# Crystals of space group R-3m compared by mean nearest-neighbour distance, formation energy and density

Values of mean nearest-neighbour distance, formation energy and density were computed with PBEsol in Quantum ESPRESSO for 9 crystals of space group R-3m. They are listed below. The column of mean atomic mass is derived from the formula of each crystal rather than calculated.

| crystal | mean nearest-neighbour distance (Å) | formation energy (eV/atom) | density (g/cm³) | mean atomic mass (u) |
|---|---|---|---|---|
| Bi3Sb2Te5 | 3.16 | -0.053 | 8.061 | 151 |
| Ta5Nb | 2.81 | 0.126 | 15.191 | 166 |
| K4ZnP2 | 2.80 | -0.381 | 2.049 | 41 |
| CsIrS2 | 2.58 | -0.421 | 6.424 | 97 |
| Fe2CoPd | 2.49 | 0.091 | 9.458 | 69 |
| YSc6N7 | 2.25 | -2.047 | 4.681 | 33 |
| Mg3Zn2O5 | 2.11 | -2.217 | 4.959 | 28 |
| SrGe2PbO6 | 2.07 | -1.884 | 7.957 | 54 |
| LiCuO2 | 2.02 | -1.084 | 4.953 | 26 |

- For most crystals in the table, a higher mean atomic mass corresponds to a higher density.
- The trend is broken by K4ZnP2 and Mg3Zn2O5. With 41 u, K4ZnP2 has a higher mean atomic mass than Mg3Zn2O5 with 28 u, but the density of K4ZnP2 (2.049 g/cm³) is lower than that of Mg3Zn2O5 (4.959 g/cm³).
- K4ZnP2 has heavier atoms than Mg3Zn2O5, yet it has the lower density. The explanation is the volume per atom, which is 32.856 Å³ for K4ZnP2 and 9.498 Å³ for Mg3Zn2O5.
- The density is highest for Ta5Nb (15.191 g/cm³) and lowest for K4ZnP2 (2.049 g/cm³).